Here we summarize PBEsol calculations in the unnamed plane-wave code of the substitution energy and maximum atomic spin moment for 15 point defects in crystals that contain zirconium.

```
crystal	crystal structure	defect	substitution energy (eV)	max. spin moment of an atom (μB)
ZrO2	P2_1/c	Ru-doped, cell of 24 atoms	9.00	1.2
ZrTiO4	Pmc2_1	N-doped, cell of 24 atoms	5.61	0.5
Zr2HfSnS2O6	Fmm2	Cu-doped, cell of 24 atoms	8.56	0.5
ZrTiH2	Pmmm	Mn-doped, cell of 32 atoms	1.20	2.4
ZrGeO4	P4/nbm	In-doped, cell of 24 atoms	2.73	0.1
Sr2ZrHfO6	I4/m	N-doped, cell of 40 atoms	5.66	0.5
ZrTiP2Cl2	–	Bi-doped, sheet, cell of 36 atoms	2.87	0.1
ZrZnN2	P3m1	Si-doped, cell of 36 atoms	3.98	0.2
ZrSiO4	I4_1/amd	B-doped, cell of 48 atoms	3.78	0.2
SrZrO3	Pnma	In-doped, cell of 40 atoms	7.75	0.1
ZrHf3Ti2N6	C2/m	V-doped, cell of 24 atoms	1.64	0.8
ZrVF6	Fm-3m	Mo-doped, cell of 32 atoms	4.01	2.1
ZrCoF6	Fm-3m	Sc-doped, cell of 32 atoms	0.47	2.7
ZrHfGe2O8	I-4	Al-doped, cell of 24 atoms	-1.12	0.1
Zr2HfTiO8	I-42m	Nb-doped, cell of 60 atoms	3.36	0.4
```

Knowing the substitution energy of a crystal here tells you little about its maximum atomic spin moment. A similar substitution energy does not mean a similar maximum atomic spin moment. For Si-doped ZrZnN2 and Mo-doped ZrVF6 the substitution energy is 3.98 eV and 4.01 eV, but the maximum atomic spin moment is 0.2 μB and 2.1 μB. The mean maximum atomic spin moment is 0.4 μB for the 9 crystals that contain oxygen and 1.4 μB for all others.

All defects here are neutral. Their energies refer to atoms exchanged with the pure elements.